## Calculated degree of spin polarisation near the Fermi level, maximum atomic spin moment and density of states near the Fermi level of crystals of three elements

For 18 crystals of three elements we calculated the degree of spin polarisation near the Fermi level, maximum atomic spin moment and density of states near the Fermi level with r2SCAN in VASP. The values are set out in the following table. Before these calculations, all structures had been relaxed using PBEsol.

| crystal | degree of spin polarisation (%) | max. spin moment of an atom (μB) | DOS within 0.2 eV of the Fermi level (states/eV per atom) |
|---|---|---|---|
| MnPdGe (P-62m) | 10.4 | 3.74 | 0.29 |
| MnW2B2 (P4/mbm) | 19.4 | 2.47 | 0.33 |
| CeAlSi (I4_1md) | 66.4 | 0.91 | 0.37 |
| TiAlAg6 (Pmm2) | 23.5 | 0.76 | 0.40 |
| VAlO3 (R32) | 100.0 | 1.87 | 0.52 |
| NbNi4Sn (F-43m) | 30.4 | 0.29 | 0.54 |
| Fe3Ni3C2 (C2) | 31.7 | 2.52 | 0.59 |
| CsFe2As2 (I4/mmm) | 33.4 | 1.40 | 0.59 |
| Fe2CoRh (Cmmm) | 60.8 | 3.19 | 0.65 |
| Fe3Ni4Pt (Pmmm) | 55.6 | 3.13 | 0.66 |
| MnGaNi2 (Heusler) | 48.0 | 3.69 | 0.68 |
| YCoNi4 (Cmmm) | 56.0 | 1.82 | 0.69 |
| Fe3CoPt3 (Cm) | 60.3 | 3.10 | 0.70 |
| FeCo2Pd (P2_1/m) | 69.2 | 2.95 | 0.82 |
| FeCoNi2 (F-43m) | 72.6 | 2.93 | 0.96 |
| FeNi3Pd2 (P4mm) | 72.2 | 3.06 | 1.09 |
| EuCuSb (P6_3/mmc) | 99.0 | 6.52 | 1.16 |
| SmSbTe (P4/nmm) | 67.7 | 5.15 | 1.24 |

The highest degree of spin polarisation near the Fermi level belongs to VAlO3 (100.0 %) and the lowest to MnPdGe (10.4 %). There is a general tendency for the degree of spin polarisation near the Fermi level to be higher where the density of states near the Fermi level is higher. This does not hold for every pair. Fe3CoPt3 has the higher density of states near the Fermi level (0.70 states/eV per atom against 0.52 states/eV per atom for VAlO3), yet its degree of spin polarisation near the Fermi level is lower: 60.3 % against 100.0 %.